Calculated values of surface energy, electron affinity, ionisation energy and band gap for 17 films that contain sulfur are collected in the table. All calculations used PBEsol and were run in VASP.

```
crystal            crystal structure    film  surface energy (J/m²)  electron affinity (eV)  ionisation energy (eV)  band gap (eV)
PtSnS(001)                     P2_13   9.2 Å                   1.00                   4.576                    5.11          0.531
NaLuS2(11-20)                   R-3m   3.9 Å                   0.72                   2.743                    5.77          3.029
CdPb3S4(11-20)                  R-3m  10.2 Å                   0.45                   4.106                    4.67          0.566
SnS(010)                        Pnma   8.0 Å                   0.43                   4.063                    5.13          1.069
Mg3Te2S(11-20)                  P3m1   8.7 Å                   0.34                   3.413                    5.83          2.417
Zn3Hg2SeS4(11-20)                R3m   5.9 Å                   0.34                   4.139                    5.96          1.822
Na2SO4(001)                     Fddd   6.2 Å                   0.32                   2.255                    7.02          4.766
SnPbTeS(11-20)                   R3m   8.6 Å                   0.30                   3.724                    4.54          0.814
MnHgSeS(11-20)                  P3m1   4.1 Å                   0.29                   4.416                    4.95          0.531
Ge4Te2SeS(010)                    Cm   8.0 Å                   0.28                   4.119                    4.70          0.586
Ge3Te2S(010)                      Cm   4.0 Å                   0.27                   3.985                    4.67          0.687
Cd2SeS(110)                   P4/mmm   5.5 Å                   0.27                   4.631                    5.29          0.661
AgBi2S3Br(010)                P2_1/m   4.0 Å                   0.25                   3.979                    5.41          1.431
AgPS3(010)                      C2/m  10.1 Å                   0.25                   3.909                    5.36          1.454
Sn5Se4S(11-20)                  R-3m   4.2 Å                   0.23                   3.645                    4.82          1.172
RbInS2(110)                    I-42d   5.2 Å                   0.17                   2.203                    4.90          2.701
As2Te2S(010)                      Cm   3.9 Å                   0.13                   4.145                    5.37          1.225
```

Ordered by electron affinity, the crystals fall roughly into the reverse order of band gap. The trend does not hold for Zn3Hg2SeS4(11-20) relative to SnPbTeS(11-20). The electron affinity is larger for Zn3Hg2SeS4(11-20) (4.139 eV) than for SnPbTeS(11-20) (3.724 eV), while the band gap is larger for Zn3Hg2SeS4(11-20) (1.822 eV) than for SnPbTeS(11-20) (0.814 eV).